For 13 crystals of space group P3m1 that contain sulfur I computed the density and volume per atom with r2SCAN+D3(BJ). The calculations were carried out in VASP 6.6.1, and the table summarizes the results. Unlike the other columns, the mean atomic mass is not a result of the calculations but is fixed by the formula.

```
crystal     density (g/cm³)  mean atomic mass (u)  volume per atom (Å³)
Nb3MoSeS7               4.8                 56.50                19.359
Nb2Sn2SeS7              4.7                 60.55                21.340
Sn5Se3S7                4.9                 70.33                23.886
NbW3SeS7                7.1                 78.98                18.583
Nb2TeSe2S               6.2                 83.90                22.613
ZrHf2Se3S3              6.1                 86.81                23.760
Ti2Re2Se7S              6.9                 87.75                20.985
SnTeS                   5.6                 92.79                27.305
PtW3Se3S5               8.3                 95.32                19.100
TaWSe2S2                8.1                 97.81                19.951
ReWSe2S2                8.6                 98.69                19.051
Hf2Se3S                 7.1                104.33                24.349
ZrW3Te4S4               8.0                106.78                22.217
```

The mean atomic mass and the density broadly go together in this table. A higher mean atomic mass usually comes with a higher density. I find a departure from this tendency in SnTeS and NbW3SeS7. The mean atomic mass is 92.79 u for SnTeS and 78.98 u for NbW3SeS7, so it is higher for SnTeS, yet the density of SnTeS, 5.6 g/cm³, is lower than the 7.1 g/cm³ of NbW3SeS7. That SnTeS is less dense than NbW3SeS7 even though its atoms are heavier is explained by the space they occupy, 27.305 Å³ per atom compared with 18.583 Å³ for NbW3SeS7. The mean density is 8.0 g/cm³ among the 5 crystals that contain tungsten and 5.8 g/cm³ among those that do not. The calculated density is lowest for Nb2Sn2SeS7, with 4.7 g/cm³, and highest for ReWSe2S2, with 8.6 g/cm³. Whether all of these crystals can be prepared is not addressed by calculations of this type, and several of them have so far been proposed only on paper.